Calculated formation energy and volume per atom of crystals of space group Pm-3m that contain gallium

Calculations with PBEsol, carried out in VASP 6.6.1, provided the formation energy and volume per atom of the 10 crystals of space group Pm-3m that contain gallium given in the table. Mean atomic masses were obtained from the chemical formulas rather than from the calculations.

| crystal | formation energy (eV/atom) | mean atomic mass (u) | volume per atom (Å³) |
|---|---|---|---|
| GaBi3Br3 | -0.266 | 133.8 | 31.4 |
| La3GaBr3 | -1.511 | 103.7 | 31.5 |
| Ga3InSb4 | 0.044 | 101.4 | 24.3 |
| Nb15Ga | -0.039 | 91.5 | 17.3 |
| LaGa6 | 0.283 | 79.6 | 28.1 |
| Ga3InAs4 | -0.013 | 78.0 | 19.8 |
| La3GaN4 | -0.851 | 67.8 | 16.6 |
| CaGa6 | 0.204 | 65.5 | 29.3 |
| GaFe3O | -0.308 | 50.7 | 10.7 |
| Mn3GaC | -0.186 | 49.3 | 10.7 |

In general, a larger volume per atom is accompanied by a higher mean atomic mass. This trend is not followed by CaGa6 and Nb15Ga. For CaGa6, the volume per atom is 29.3 Å³ and the mean atomic mass is 65.5 u, while for Nb15Ga they are 17.3 Å³ and 91.5 u. Thus the volume per atom of CaGa6 is larger, but its mean atomic mass is lower.